Calculations with HSE06@PBE in GPAW gave the electron affinity, ionisation energy and band gap of the 11 films with (010) faces that contain oxygen listed here. These calculations started from structures that had already been relaxed with PBEsol.

```json
[
  {"crystal": "Hf3Sn3Se4O8(010)", "crystal structure": "–", "film": "7 Å, Se at the surface", "electron affinity (eV)": 4.85, "ionisation energy (eV)": 6.270, "band gap (eV)": 1.42},
  {"crystal": "Sn2PbO3(010)", "crystal structure": "P2_1/m", "film": "7.9 Å", "electron affinity (eV)": 3.29, "ionisation energy (eV)": 4.839, "band gap (eV)": 1.55},
  {"crystal": "ZrGeO4(010)", "crystal structure": "Cmmm", "film": "10.0 Å", "electron affinity (eV)": 5.65, "ionisation energy (eV)": 8.198, "band gap (eV)": 2.55},
  {"crystal": "CdPbO2(010)", "crystal structure": "P2_1/m", "film": "6.0 Å", "electron affinity (eV)": 2.79, "ionisation energy (eV)": 5.856, "band gap (eV)": 3.06},
  {"crystal": "Na2ZnGeO4(010)", "crystal structure": "C222_1", "film": "7.7 Å", "electron affinity (eV)": 2.28, "ionisation energy (eV)": 6.203, "band gap (eV)": 3.93},
  {"crystal": "TaNbO5(010)", "crystal structure": "P2_1/m", "film": "9.6 Å", "electron affinity (eV)": 3.29, "ionisation energy (eV)": 7.357, "band gap (eV)": 4.07},
  {"crystal": "TaInO4(010)", "crystal structure": "P2/c", "film": "11.6 Å", "electron affinity (eV)": 3.46, "ionisation energy (eV)": 8.260, "band gap (eV)": 4.80},
  {"crystal": "Li3Al2GaO6(010)", "crystal structure": "C2/m", "film": "8.5 Å", "electron affinity (eV)": 2.30, "ionisation energy (eV)": 7.356, "band gap (eV)": 5.06},
  {"crystal": "SrSO3(010)", "crystal structure": "P2_1/m", "film": "15.7 Å", "electron affinity (eV)": 1.35, "ionisation energy (eV)": 6.836, "band gap (eV)": 5.49},
  {"crystal": "ZrHfO4(010)", "crystal structure": "Pmmn", "film": "3.6 Å", "electron affinity (eV)": 1.78, "ionisation energy (eV)": 7.271, "band gap (eV)": 5.50},
  {"crystal": "TaAlO4(010)", "crystal structure": "Pbcn", "film": "5.6 Å", "electron affinity (eV)": 2.44, "ionisation energy (eV)": 8.777, "band gap (eV)": 6.34}
]
```

The calculated electron affinity was largest for ZrGeO4(010) (5.65 eV) and smallest for SrSO3(010) (1.35 eV). Band gap and electron affinity tended to move in opposite directions: where the band gap was larger, the electron affinity was mostly smaller. TaInO4(010) and CdPbO2(010) did not follow this tendency. TaInO4(010) had the larger band gap of the two (4.80 eV against 3.06 eV), but its electron affinity of 3.46 eV was larger than the 2.79 eV of CdPbO2(010). A further case was recorded for TaAlO4(010) and Na2ZnGeO4(010): although the band gap of TaAlO4(010) (6.34 eV) was larger than that of Na2ZnGeO4(010) (3.93 eV), the electron affinity of TaAlO4(010) (2.44 eV) was larger than that of Na2ZnGeO4(010) (2.28 eV).